The table lists Young's modulus, density, volume per atom and bulk modulus for 9 crystals of four elements. All values are calculated with PBE in VASP 6.6.1. Some of these crystals exist only on paper, and calculations of this kind cannot tell whether they can be made.

| crystal | Young's modulus (GPa) | density (g/cm³) | volume per atom (Å³) | bulk modulus (GPa) |
|---|---|---|---|---|
| BaNb2PbO6 (Fm-3m) | 165.01 | 7.544 | 13.8 | 174.01 |
| LuYV2O8 (I-4m2) | 136.59 | 5.153 | 13.3 | 132.36 |
| Sc2GaInN4 (P-42m) | 132.39 | 4.816 | 14.2 | 138.59 |
| Be2SiGeAs4 (I-4) | 130.68 | 4.379 | 19.8 | 72.79 |
| Mg3Zn2CdO6 (P3m1) | 100.14 | 4.386 | 13.0 | 113.32 |
| AlGa4SbAs4 (Imm2) | 92.12 | 4.853 | 24.9 | 58.03 |
| Al4Sb2AsP (Cm) | 87.73 | 3.666 | 25.9 | 60.13 |
| MgZnCd2Se4 (I-4) | 47.09 | 4.777 | 27.4 | 47.78 |
| KScPBr (R3m) | 45.07 | 2.980 | 27.2 | 33.63 |

BaNb2PbO6 has the highest density (7.544 g/cm³), and KScPBr has the lowest density (2.980 g/cm³). On the whole, the higher the density, the higher the Young's modulus. AlGa4SbAs4 and Be2SiGeAs4 go against this. AlGa4SbAs4 has the higher density (4.853 g/cm³ against 4.379 g/cm³) but a lower Young's modulus (92.12 GPa against 130.68 GPa). Similar density, different Young's modulus: Sc2GaInN4 has 4.816 g/cm³ and 132.39 GPa, MgZnCd2Se4 has 4.777 g/cm³ and 47.09 GPa. Averaged over the 3 crystals that contain oxygen, density is 5.694 g/cm³. The remaining crystals average 4.245 g/cm³.